This table lists the density and mean nearest-neighbour distance of 14 crystals of space group P3m1, which I calculated with vdW-DF-cx in SIESTA. Note on the mean atomic mass: it is derived from the formula, not from the calculations.

<table>
<tr><th>crystal</th><th>mean atomic mass (u)</th><th>density (g/cm³)</th><th>mean nearest-neighbour distance (Å)</th></tr>
<tr><td>In3Ag5Au4</td><td>139</td><td>12.6</td><td>2.862</td></tr>
<tr><td>Zr2HfCN2</td><td>67</td><td>9.2</td><td>2.282</td></tr>
<tr><td>BiAsSe2</td><td>110</td><td>6.8</td><td>2.819</td></tr>
<tr><td>Zr2W2Se5S3</td><td>87</td><td>6.7</td><td>2.565</td></tr>
<tr><td>MoSnTeSe3</td><td>97</td><td>6.6</td><td>2.772</td></tr>
<tr><td>HgZnTe2</td><td>130</td><td>6.6</td><td>2.748</td></tr>
<tr><td>GaInN2</td><td>53</td><td>6.4</td><td>2.030</td></tr>
<tr><td>NbMoSnSe6</td><td>87</td><td>6.3</td><td>2.640</td></tr>
<tr><td>ScInGe2Te5</td><td>105</td><td>6.0</td><td>2.920</td></tr>
<tr><td>NbSi3Ge2C2</td><td>43</td><td>4.9</td><td>2.156</td></tr>
<tr><td>MgZnO2</td><td>30</td><td>4.2</td><td>1.988</td></tr>
<tr><td>ScInCS</td><td>51</td><td>4.1</td><td>2.221</td></tr>
<tr><td>MgCoO2</td><td>29</td><td>4.1</td><td>1.966</td></tr>
<tr><td>Mg5CdSe6</td><td>59</td><td>3.6</td><td>2.597</td></tr>
</table>

I find the highest density for In3Ag5Au4 (12.6 g/cm³) and the lowest density for Mg5CdSe6 (3.6 g/cm³). Most crystals with a higher density also come out with a higher mean atomic mass. Zr2HfCN2 has a higher density than ScInGe2Te5 (9.2 g/cm³ against 6.0 g/cm³), yet its mean atomic mass is lower (67 u against 105 u). Compared with Zr2HfCN2, ScInGe2Te5 is less dense although its atoms are heavier. Density equals the mean atomic mass divided by the volume per atom, and the volume per atom of ScInGe2Te5 is 29.1 Å³, against 12.1 Å³ for Zr2HfCN2. That explains it. The mean density comes to 4.0 g/cm³ over the 3 crystals that contain magnesium, and to 6.9 g/cm³ over all others.